Here 11 point defects in crystals that contain silver are compared by their change in volume per atom and distance to the site's neighbours, each value calculated with PBEsol as implemented in VASP.

```
crystal     crystal structure                                             defect  change in volume (%)  mean distance to neighbours (Å)
VAg3O4                   C2/c                         Mg-doped, cell of 32 atoms                 -0.80                             2.03
MnAg2SiO4               P-3m1   12.5% Pb, +3% biaxial strain in the (0001) plane                 -0.98                             2.86
Ag3Sb                    Pmm2                                           16.7% Mg                  2.02                             3.00
Cs2AgBiCl6              Fm-3m                         Pb-doped, cell of 40 atoms                  4.42                             2.74
LiIn2AgTe4                I-4                         Na-doped, cell of 32 atoms                  1.98                             2.94
Ta2Cu3Ag                 P3m1                                              25% W                 -1.46                             2.77
Al6Ag                    C2/m                         Mg-doped, cell of 28 atoms                  0.72                             2.88
Al2CoAg                P4/mmm  12.5% Ge, −2.4% biaxial strain in the (001) plane                  1.17                             2.40
AgCl                     R-3m  6.25% Cd, +2.4% biaxial strain in the (111) plane                  1.32                             2.69
AlAgO2               P6_3/mmc                          F-doped, cell of 32 atoms                  1.93                             2.09
CuAgS                    Cmcm                         Cd-doped, cell of 24 atoms                 -1.02                             2.70
```

For this set, knowing distance to the site's neighbours tells us little about change in volume per atom. At the top of the range stands Ag3Sb with 16.7% Mg, with a distance to the site's neighbours of 3.00 Å. At the bottom stands Mg-doped VAg3O4, with 2.03 Å.